Point defects in crystals that contain antimony: defect formation energy, maximum shift of a host atom and outward shift of the neighbours

For 17 point defects in crystals that contain antimony I calculated the defect formation energy, maximum shift of a host atom and outward shift of the neighbours with PET-OMat-S, running the calculations in UPET. The table lists the results.

| crystal | crystal structure | defect | defect formation energy (eV) | max. shift of a host atom (Å) | mean outward shift of neighbours (Å) |
|---|---|---|---|---|---|
| Al2SbP | P3m1 | Sb-on-P antisite, cell of 36 atoms | 0.704 | 0.234 | 0.2 |
| Al4SbAs3 | P-42m | Al-on-As antisite (site 2 of 2), +1.5% biaxial strain in the (001) plane, cell of 64 atoms | 2.996 | 0.191 | 0.1 |
| LiMgSb | half-Heusler | Sb vacancy, cell of 23 atoms | 2.505 | 0.150 | -0.1 |
| FeSbAs | Pmn2_1 | Fe vacancy, cell of 23 atoms | 1.415 | 0.134 | 0.0 |
| Ga3In3Sb4P2 | C222 | In-on-P antisite (site 2 of 2), cell of 24 atoms | 1.282 | 0.281 | 0.2 |
| In4Sb3P | Pmm2 | Sb vacancy (site 2 of 2), cell of 31 atoms | 1.866 | 0.699 | -0.1 |
| LuNiSb | half-Heusler | Sb vacancy, cell of 23 atoms | 4.487 | 0.104 | 0.1 |
| Ba2LaSbO6 | R-3 | Sb-on-La antisite, cell of 40 atoms | 5.989 | 0.115 | -0.1 |
| BaPd2BiSb | Pmm2 | Bi vacancy (4-fold site), cell of 29 atoms | 1.200 | 0.103 | 0.0 |
| Al2Ga2SbAs3 | R3m | Al-on-Ga antisite (next to 4 As), cell of 32 atoms | -0.284 | 0.015 | 0.0 |
| InBi2SbTe6 | – | Sb-on-Te antisite (next to 1 Bi and 2 In), sheet, cell of 20 atoms | 1.018 | 0.280 | 0.0 |
| BiSb3Se6 | – | Se vacancy (site 1 of 6), sheet, cell of 19 atoms | 1.496 | 0.154 | -0.1 |
| ScSb3Te4Se2 | – | Se-on-Sb antisite (site 1 of 3), sheet, cell of 20 atoms | 0.734 | 1.149 | 0.2 |
| SbTeCl | – | Sb vacancy, sheet, cell of 35 atoms | 1.635 | 0.745 | 0.0 |
| In4SbAs3 | Cm | Sb-on-As antisite (site 2 of 4), cell of 32 atoms | 0.334 | 0.155 | 0.1 |
| AlGa5Sb2As4 | Cm | As vacancy (site 2 of 4), cell of 23 atoms | 2.407 | 0.698 | -0.1 |
| Al3SbP2 | Cc | P vacancy (site 2 of 2), cell of 35 atoms | 3.735 | 0.502 | -0.1 |

I could not find a clear link between the maximum shift of a host atom and the outward shift of the neighbours in these data. The maximum shift of a host atom is largest for the Se-on-Sb antisite in ScSb3Te4Se2, at 1.149 Å, and smallest for the Al-on-Ga antisite in Al2Ga2SbAs3, at 0.015 Å.

For the defects, the charge is zero and the reference for exchanged atoms is the pure elements.